**Lattice parameter a, density and band gap for a set of crystals with the spinel structure**

Calculated lattice parameter a, density and band gap are given for 7 crystals with the spinel structure. The calculations used SCAN and were run in VASP. Mean atomic masses follow from the formula of each crystal and are not results of the calculations.

| crystal | a (Å) | mean atomic mass (u) | density (g/cm³) | band gap (eV) |
|---|---|---|---|---|
| MgSc2O4 | 8.74 | 25 | 3.54 | 4.436 |
| MgAl2O4 | 8.07 | 20 | 3.60 | 6.210 |
| CaCo2S4 | 10.11 | 41 | 3.68 | 1.498 |
| MgCo2S4 | 9.74 | 39 | 3.88 | 1.337 |
| ZrSi2N4 | 8.23 | 29 | 4.84 | 3.541 |
| MgGa2O4 | 8.33 | 33 | 5.23 | 4.014 |
| MgIn2O4 | 8.93 | 45 | 5.93 | 2.522 |

Crystals with a larger lattice parameter a tend to have a smaller band gap, though not in every case. MgSc2O4 and ZrSi2N4 do not follow this tendency. MgSc2O4 has the larger lattice parameter a (8.74 Å against 8.23 Å), but its band gap (4.436 eV) is larger than that of ZrSi2N4 (3.541 eV).

Splitting the table by whether the crystals contain oxygen gives mean band gaps of 4.295 eV for those 4 crystals and 2.125 eV for the others. The largest band gap in the table belongs to MgAl2O4 (6.210 eV), the smallest to MgCo2S4 (1.337 eV).